# Table of band gaps for crystals of space group I-42d

This table gives calculated values of the band gaps for 7 crystals of space group I-42d, obtained with RPBE in GPAW. Structural relaxation preceded the calculations and was done with PBE. The mean atomic masses are determined by the formulas, not by the calculations.

```
crystal,band gap (eV),mean atomic mass (u)
MnCdTe2,1.5,105.6
SiSe2,2.6,62.0
GeSe2,1.7,76.9
MnCdSe2,1.3,81.3
HfSe2,2.0,112.1
SnSe2,1.5,92.2
AlCuTe2,1.1,86.4
```

Knowing the mean atomic mass of a crystal in this table does not allow a useful estimate of its band gap. The band gap ranges from 1.1 eV for AlCuTe2 to 2.6 eV for SiSe2.